Calculations with PET-OMat-S in UPET 0.3.1 provide the mean nearest-neighbour distance and density of 13 crystals of three elements, which are set out in the table below. It should be kept in mind that the mean atomic mass is determined by the formula and is not an outcome of the calculations.

| crystal | mean nearest-neighbour distance (Å) | density (g/cm³) | mean atomic mass (u) |
|---|---|---|---|
| Cu2SiO4 (spinel) | 1.796 | 5.307 | 31 |
| Fe3NiB4 (Imm2) | 1.963 | 7.029 | 34 |
| TaNb3O8 (Pmmm) | 2.037 | 6.652 | 49 |
| AlIn3N4 (Pmm2) | 2.042 | 6.100 | 53 |
| GeSnO2 (Imma) | 2.131 | 5.486 | 56 |
| Si6GeC (R3m) | 2.202 | 2.861 | 32 |
| In4AsN3 (Pmm2) | 2.256 | 6.374 | 72 |
| Ta3AlC2 (P6_3/mmc) | 2.298 | 12.232 | 99 |
| Zn2HgS3 (P1) | 2.370 | 5.831 | 71 |
| NiMoGe4 (R-3m) | 2.500 | 7.336 | 74 |
| DyCoSi (Pnma) | 2.518 | 8.327 | 83 |
| Nd2SeO2 (P-3m1) | 2.525 | 6.718 | 80 |
| AlWAs (I4mm) | 2.680 | 10.323 | 95 |

In most cases, a crystal whose mean atomic mass is higher than that of another also has the larger mean nearest-neighbour distance of the two, though some pairs depart from this pattern. An exception can be seen in Ta3AlC2 compared with Nd2SeO2, since Ta3AlC2 has a higher mean atomic mass (99 u as opposed to 80 u) but a smaller mean nearest-neighbour distance (2.298 Å as opposed to 2.525 Å).